**On the band gaps of crystals that contain arsenic**

In the table that follows, 6 crystals that contain arsenic are listed together with their band gaps. These values were not measured but calculated, with HSE06 in the unnamed code. The calculations started from structures that had already been relaxed with r2SCAN. The mean atomic mass listed in the table followed from the formula alone, not from the calculations.

| crystal | band gap (eV) | mean atomic mass (u) |
|---|---|---|
| Li3As (Fm-3m) | 1.8 | 23.9 |
| Zn2Si2Sb3As (C2) | 1.1 | 78.4 |
| AlIn2As3 (Imm2) | 1.1 | 80.2 |
| Ga2SbAs (Cm) | 0.5 | 84.0 |
| PtAs (NiAs type) | 0.0 | 135.0 |
| Ga2In2Sb3As (R3m) | 0.0 | 101.2 |

Where the band gap was larger, the mean atomic mass was mostly lower.